## Crystals of space group P31m: calculated mean nearest-neighbour distance and lattice parameter c

The table lists the mean nearest-neighbour distance and lattice parameter c of 8 crystals of space group P31m, calculated with SevenNet-l3i5+D3(BJ) in SevenNet. The mean atomic mass is not a result of the calculations but follows directly from the chemical formula.

| crystal | mean atomic mass (u) | mean nearest-neighbour distance (Å) | c (Å) |
|---|---|---|---|
| Al5GaN6 | 24.06 | 1.893 | 5.0194 |
| Si5PbC6 | 34.97 | 1.902 | 5.1743 |
| Al3Ga2InN6 | 34.94 | 1.925 | 5.1860 |
| MgZn5O6 | 37.27 | 1.983 | 5.2435 |
| Mg3Zn2CdSe3S3 | 54.10 | 2.420 | 6.5811 |
| Mg3ZnCd2Se3S3 | 58.02 | 2.451 | 6.6762 |
| Al2Ga3InAs6 | 68.96 | 2.471 | 6.6477 |
| AlGa3In2As6 | 76.28 | 2.485 | 6.7354 |

- Crystals with a higher mean atomic mass tend to have a larger mean nearest-neighbour distance.
- Si5PbC6 and Al3Ga2InN6 run counter to this trend. The mean atomic mass is 34.97 u for Si5PbC6 and 34.94 u for Al3Ga2InN6, whereas the mean nearest-neighbour distance is 1.902 Å and 1.925 Å, so that the mean nearest-neighbour distance of Si5PbC6 is smaller despite its higher mean atomic mass.
- With 2.485 Å, AlGa3In2As6 shows the largest mean nearest-neighbour distance of the crystals listed, whereas Al5GaN6 shows the smallest mean nearest-neighbour distance, 1.893 Å.

Whether each of these crystals can actually be made is not shown by such calculations. Some are known only on paper.